Crystals of four elements: maximum atomic spin moment, density of states near the Fermi level and degree of spin polarisation near the Fermi level

Below are the maximum atomic spin moment, density of states near the Fermi level and degree of spin polarisation near the Fermi level of 10 crystals of four elements. They come from vdW-DF-cx calculations in VASP. Structural relaxation was done separately, with PBEsol. The column for mean atomic mass is derived from the formula rather than calculated.

```
crystal     structure  mean atomic mass (u)  max. spin moment of an atom (μB)  DOS within 0.2 eV of the Fermi level (states/eV per atom)  degree of spin polarisation (%)
MnCoRu2Ge2       P3m1                 76.88                              3.10                                                        0.5                             71.5
MnCoMo2Ge2       P3m1                 75.17                              2.67                                                        0.7                              0.2
MnFeNi5Pt      P4/mmm                 74.92                              3.28                                                        0.8                             30.9
MnFe2CoGe2       P3m1                 61.80                              2.77                                                        0.6                             73.0
MnCr2CoGe2       P3m1                 60.52                              2.19                                                        0.9                             15.4
SrRu2PbO6       Fm-3m                 59.30                              1.09                                                        0.5                             13.1
V2CoPtSi4          Pm                 58.53                              0.26                                                        0.5                              5.7
Sc2V2CoCu      P4/mmm                 52.38                              0.60                                                        0.8                              1.0
BaSrRu2O6       Fm-3m                 52.31                              0.95                                                        0.6                              6.2
SrCaRu2O6       Fm-3m                 42.58                              1.06                                                        0.5                              8.5
```

For maximum atomic spin moment, MnFeNi5Pt stands at the top with 3.28 μB. V2CoPtSi4 stands at the bottom with 0.26 μB. In most cases, a larger maximum atomic spin moment goes with a higher mean atomic mass. SrCaRu2O6 and V2CoPtSi4 go against this trend. The maximum atomic spin moment of SrCaRu2O6 is larger (1.06 μB against 0.26 μB). Yet its mean atomic mass is lower: 42.58 u against 58.53 u. On average, the maximum atomic spin moment is 2.80 μB for the 5 crystals that contain manganese. For the rest, it is 0.79 μB. These calculations do not show whether all of these crystals can be made. Some exist only on paper.